## Crystals of space group Pmm2 that contain iodine: density, lattice parameter a and lattice parameter b

For 6 crystals of space group Pmm2 that contain iodine, this entry gives density, lattice parameter a and lattice parameter b as obtained from PET-OMAD-S calculations in UPET 0.3.1. Being fixed by the formula, the mean atomic mass is listed for reference and was not calculated.

```
crystal  mean atomic mass (u)  density (g/cm³)   a (Å)  b (Å)
CuAuIBr                 116.8             7.15  4.2061   4.26
ZnHgPI                  106.0             6.29  4.0952   4.42
SrPbAsI                 124.2             4.55  4.3468   5.04
BaPbPI                  125.6             4.51  4.3065   5.15
SrCaAsI                  82.4             3.17  4.8655   4.92
BaCaPI                   83.8             3.13  4.7346   4.95
```

- In this set the lattice parameter a is largest for SrCaAsI (4.8655 Å) and smallest for ZnHgPI (4.0952 Å).
- The density and the lattice parameter a mostly move in opposite directions in this table.
- CuAuIBr runs against this tendency: its density of 7.15 g/cm³ is higher than that of ZnHgPI (6.29 g/cm³), yet its lattice parameter a, 4.2061 Å, is larger than the 4.0952 Å of ZnHgPI.